The table below lists the density and formation energy of 8 crystals of space group R-3m, as calculated with MACE-MPA-0 in MACE 0.3.16. The column of mean atomic masses was derived from the formulas, not from the calculations.

```
crystal     density (g/cm³)  formation energy (eV/atom)  mean atomic mass (u)
Al4NiRhMo2             6.92                       -0.32                  57.7
Al2CuB6                4.04                        0.08                  20.3
ZrCdN2                 7.25                       -0.71                  57.9
Al4Ga3Tl               5.66                        0.15                  65.2
HfTi3O8                6.37                       -3.11                  37.5
V3Sb2                  7.37                       -0.13                  79.3
Li2Si                  1.36                       -0.22                  14.0
V2Ir3Ru3              14.51                       -0.30                 122.7
```

Of the crystals listed, V2Ir3Ru3 has the highest density (14.51 g/cm³), while Li2Si has the lowest density (1.36 g/cm³). A tendency can be seen in the table: where the density is higher, the mean atomic mass is usually higher too.

An exception to this is found in Al4NiRhMo2 and Al4Ga3Tl. The density of Al4NiRhMo2 is higher (6.92 g/cm³ against 5.66 g/cm³), yet its mean atomic mass is lower, at 57.7 u compared with 65.2 u. Although the atoms of Al4Ga3Tl are heavier, Al4Ga3Tl is the less dense of the two. This is explained by the volume per atom: 19.118 Å³ for Al4Ga3Tl against 13.833 Å³ for Al4NiRhMo2. Since density is mean atomic mass divided by volume per atom, the larger volume more than makes up for the heavier atoms.